We calculated the densities of states near the Fermi level of 12 crystals of space group P-6m2 with TPSS, using VASP 6.6.1, and the results are given below. Structural relaxation had been done separately, with PBE. The mean atomic mass needed no calculation beyond the formula.

```json
[
  {"crystal": "Ni2Ru2SiGe", "DOS within 0.2 eV of the Fermi level (states/eV per atom)": 0.76, "mean atomic mass (u)": 70},
  {"crystal": "ScV2BrN2", "DOS within 0.2 eV of the Fermi level (states/eV per atom)": 0.75, "mean atomic mass (u)": 42},
  {"crystal": "CoCuSn2", "DOS within 0.2 eV of the Fermi level (states/eV per atom)": 0.75, "mean atomic mass (u)": 90},
  {"crystal": "ScV2N2Cl", "DOS within 0.2 eV of the Fermi level (states/eV per atom)": 0.74, "mean atomic mass (u)": 35},
  {"crystal": "HfMoN2", "DOS within 0.2 eV of the Fermi level (states/eV per atom)": 0.62, "mean atomic mass (u)": 76},
  {"crystal": "TaWN2", "DOS within 0.2 eV of the Fermi level (states/eV per atom)": 0.42, "mean atomic mass (u)": 98},
  {"crystal": "CuAgSn2", "DOS within 0.2 eV of the Fermi level (states/eV per atom)": 0.38, "mean atomic mass (u)": 102},
  {"crystal": "GaSb2P3", "DOS within 0.2 eV of the Fermi level (states/eV per atom)": 0.36, "mean atomic mass (u)": 68},
  {"crystal": "In3Cd2Ag3", "DOS within 0.2 eV of the Fermi level (states/eV per atom)": 0.31, "mean atomic mass (u)": 112},
  {"crystal": "HfTiN2", "DOS within 0.2 eV of the Fermi level (states/eV per atom)": 0.28, "mean atomic mass (u)": 64},
  {"crystal": "ZrHfN2", "DOS within 0.2 eV of the Fermi level (states/eV per atom)": 0.27, "mean atomic mass (u)": 74},
  {"crystal": "La2TaNbN4", "DOS within 0.2 eV of the Fermi level (states/eV per atom)": 0.15, "mean atomic mass (u)": 76}
]
```

At the top of the range in density of states near the Fermi level stood Ni2Ru2SiGe with 0.76 states/eV per atom, and at the bottom La2TaNbN4 with 0.15 states/eV per atom. We saw no clear link between the mean atomic mass and the density of states near the Fermi level of these crystals. Calculations of this kind do not tell whether every crystal here can be made. Some of them exist only on paper.